Crystals of four elements: density and mean nearest-neighbour distance

I ran PBE calculations in VASP for 14 crystals of four elements. The table gives the resulting density and mean nearest-neighbour distance for each of them.

| crystal | structure | density (g/cm³) | mean nearest-neighbour distance (Å) |
|---|---|---|---|
| K2ZrNiO4 | F-43m | 2.763 | 2.3497 |
| MgZnGeO4 | C2/m | 4.657 | 1.8760 |
| AlGa2InAs4 | R3m | 4.797 | 2.5063 |
| ZrTi2NbO8 | P-1 | 4.845 | 2.0011 |
| Ga3InSb3P | R3m | 5.146 | 2.5726 |
| YZnCuP2 | P3m1 | 5.179 | 2.4826 |
| Cd6Te4SeS | Cm | 5.384 | 2.7235 |
| YAlIn2N4 | Cmmm | 6.780 | 2.2169 |
| NaScHf2O6 | I-42m | 6.899 | 2.1435 |
| TiNb3C2N2 | P3m1 | 7.118 | 2.2153 |
| Fe4Ni3PdB8 | Cm | 7.465 | 1.9645 |
| Hf3CoNiSi3 | Amm2 | 10.032 | 2.4537 |
| TaNb2CN2 | Cm | 10.121 | 2.2357 |
| MgZnPt6O8 | Pm-3 | 11.942 | 2.1100 |

- No crystal in the table has a mean nearest-neighbour distance above that of Cd6Te4SeS (2.7235 Å) or below that of MgZnGeO4 (1.8760 Å).
- In this table, density and mean nearest-neighbour distance are not related in any clear way.
- I find AlGa2InAs4 and ZrTi2NbO8 nearly matched in density (4.797 g/cm³, 4.845 g/cm³), while their mean nearest-neighbour distance values (2.5063 Å, 2.0011 Å) are clearly different.